**Volume per atom and density in crystals that contain phosphorus**

Calculated with r2SCAN in VASP 6.6.1: volume per atom and density of 13 crystals that contain phosphorus. Mean atomic mass is a property of the formula, not a result of these runs.

```
crystal                    mean atomic mass (u)  volume per atom (Å³)  density (g/cm³)
GaP (wurtzite)                             50.3                  20.2              4.1
InP3 (R-3m)                                51.9                  20.4              4.2
Ga2InP3 (P3m1)                             57.9                  22.0              4.4
Ga4P3N (P3m1)                              48.2                  18.0              4.5
Ga4SbP3 (P3m1)                             61.7                  22.3              4.6
Ga4SbP3 (Pm)                               61.7                  22.2              4.6
GaP (NiAs type)                            50.3                  16.9              5.0
CrPTe3 (cubic perovskite)                  93.2                  29.2              5.3
In4BiP3 (I-42m)                            95.1                  28.5              5.5
In2PN (P3m1)                               68.7                  20.4              5.6
NbP2 (cubic Laves)                         51.6                  14.4              5.9
SbP (P4/mmm)                               76.4                  20.4              6.2
LuGaP2 (P4/mmm)                            76.7                  19.7              6.5
```

Mostly, the mean atomic mass is higher in crystals whose volume per atom is larger. Against the trend, Ga2InP3 has a larger volume per atom than LuGaP2, 22.0 Å³ against 19.7 Å³, and a mean atomic mass that is lower, 57.9 u against 76.7 u. Likewise, Ga4SbP3 (P3m1) does not follow the rule when set against SbP. Its volume per atom is larger (22.3 Å³ against 20.4 Å³), but its mean atomic mass is lower (61.7 u against 76.4 u).